Calculated product of resistivity and mean free path, density of states near the Fermi level and density of crystals of two elements

For 9 crystals of two elements, the product of resistivity and mean free path, density of states near the Fermi level and density given below were obtained from r2SCAN calculations carried out in the unnamed plane-wave code.

| crystal | structure | resistivity × mean free path (×10⁻¹⁶ Ω m²) | DOS within 0.2 eV of the Fermi level (states/eV per atom) | density (g/cm³) |
|---|---|---|---|---|
| VB2 | R-3m | 45.9 | 0.190 | 4.851 |
| ZrGa3 | I4/mmm | 15.4 | 0.256 | 7.256 |
| Cu2Pt | Cmcm | 11.8 | 0.279 | 13.824 |
| Ag2Sn | R-3m | 10.2 | 0.284 | 9.165 |
| InAg3 | I4/mmm | 9.0 | 0.278 | 9.923 |
| NbRu2 | I4/mmm | 8.7 | 0.743 | 10.790 |
| NbH2 | fluorite | 8.1 | 0.318 | 6.707 |
| Al4Ag | I4/mmm | 7.7 | 0.305 | 4.436 |
| IrMo | Pmma | 6.8 | 0.654 | 16.246 |

Density of states near the Fermi level and product of resistivity and mean free path are negatively correlated in this set: crystals whose density of states near the Fermi level is higher mostly have a smaller product of resistivity and mean free path. The trend does not hold for NbRu2 and Al4Ag. Although the density of states near the Fermi level of NbRu2, 0.743 states/eV per atom, is higher than that of Al4Ag, 0.305 states/eV per atom, the product of resistivity and mean free path of NbRu2 (8.7 ×10⁻¹⁶ Ω m²) is larger than that of Al4Ag (7.7 ×10⁻¹⁶ Ω m²). The largest product of resistivity and mean free path in the table belongs to VB2 (45.9 ×10⁻¹⁶ Ω m²), the smallest product of resistivity and mean free path to IrMo (6.8 ×10⁻¹⁶ Ω m²).